Crystals that contain tellurium: effective hole mass, band gap and effective electron mass

This table gives calculated effective hole mass, band gap and effective electron mass for 12 crystals that contain tellurium. The calculations used revTPSS and were run in VASP 6.6.1. Relaxation of the structures was done separately, with PBE. Mean atomic masses were taken from the formulas rather than calculated.

| crystal | hole mass (mₑ) | mean atomic mass (u) | band gap (eV) | electron mass (mₑ) |
|---|---|---|---|---|
| Cd6HgTe7 (R3m) | 0.13 | 126.3 | 0.394 | 0.04 |
| Sc2Sb2Te3Se3 (Pm) | 0.67 | 95.3 | 0.398 | 0.45 |
| Cs4Te5Se (Cm) | 1.98 | 124.9 | 0.603 | 0.42 |
| Cs2Te3 (Cmc2_1) | 1.13 | 129.7 | 0.632 | 0.44 |
| Zn7Te5Se2 (R3m) | 0.24 | 89.5 | 0.710 | 0.10 |
| ZnCdTe2 (R3m) | 0.19 | 108.2 | 0.830 | 0.08 |
| Cs4TeSe5 (Cm) | 2.40 | 105.4 | 0.929 | 0.53 |
| Li2GeTeO6 (R3) | 2.01 | 31.0 | 1.929 | 0.51 |
| Ba4TeSe3 (Pm-3m) | 0.46 | 114.2 | 1.949 | 0.40 |
| Ba2Sr2TeSe3 (P4/mmm) | 0.44 | 101.8 | 2.011 | 0.39 |
| Sr4TeSe3 (Pm-3m) | 0.41 | 89.4 | 2.139 | 0.37 |
| Li2ZrTeO6 (R3) | 2.58 | 32.9 | 3.044 | 0.77 |

Crystals with a larger effective electron mass tend to have a larger effective hole mass as well. Sc2Sb2Te3Se3 and Cs4Te5Se are an exception. Sc2Sb2Te3Se3 has a larger effective electron mass than Cs4Te5Se (0.45 mₑ and 0.42 mₑ), but a smaller effective hole mass (0.67 mₑ and 1.98 mₑ). The effective hole mass is largest for Li2ZrTeO6 (2.58 mₑ) and smallest for Cd6HgTe7 (0.13 mₑ).